### Calculated elastic constant C44, volume per atom and elastic constant C33 of crystals that contain indium

For each of 10 crystals that contain indium, the workflow calculated the elastic constant C44, volume per atom and elastic constant C33 with PET-OMat-S, using UPET. The results are collected in the following table. These calculations leave open whether all the crystals can be made, since some of them have so far existed only on paper.

```
crystal,C44 (GPa),volume per atom (Å³),C33 (GPa)
AlGa2In3Sb6 (P31m),18.11,33.3,83
In3As2P (I-4m2),36.25,28.6,76
Ga2InAs3 (I-4m2),39.97,25.7,83
GaIn5P6 (P31m),28.95,25.4,128
InB6Sb7 (R3m),1.27,20.6,84
Li4ZnIn2Co (R3m),21.70,16.0,101
LaIn2N3 (P-3m1),52.92,14.8,241
MnAlInNi (P4/mmm),78.07,14.4,142
Y2InN3 (I4/mmm),101.70,14.3,268
Al2InN3 (P-3m1),110.95,9.9,472
```

Across the table, crystals with a larger volume per atom mostly have a lower elastic constant C33, although the link is not strict. The comparison between AlGa2In3Sb6 and In3As2P departs from this pattern, since AlGa2In3Sb6 has the larger volume per atom, 33.3 Å³ against 28.6 Å³, while its elastic constant C33 is higher, 83 GPa against 76 GPa.